**Overview of densities of states near the Fermi level in crystals that contain zirconium**

This table lists the densities of states near the Fermi level of 12 crystals that contain zirconium, as calculated with vdW-DF-cx in VASP. Before these calculations, all structures were relaxed with PBE. The column for mean atomic mass is derived from the formula alone.

```
crystal,structure,DOS within 0.2 eV of the Fermi level (states/eV per atom),mean atomic mass (u)
ZrHfN2,C2/m,0.262,74
Sr2ZrNbO6,P4/mmm,0.213,46
Zr2TiNbSi4,Pmm2,0.531,54
Zr2TiVSi4,Pmm2,0.569,49
Zr2TiTaSi4,Pmm2,0.537,65
Zr3HfSi2Ge2,Pm,0.230,82
ZrHf,R-3m,1.530,135
ZrHf4C2N3,Imm2,0.269,87
Zr2HfTiSi4,Pmm2,0.449,65
ZrPtGe2,Pmn2_1,0.410,108
Zr3TaSi2Ge2,Pm,0.426,82
Zr3NbSi2Ge2,Pm,0.430,71
```

No clear relation between density of states near the Fermi level and mean atomic mass can be seen in this table.

Some of these crystals exist only on paper, and calculations like these cannot show whether all of them can be made.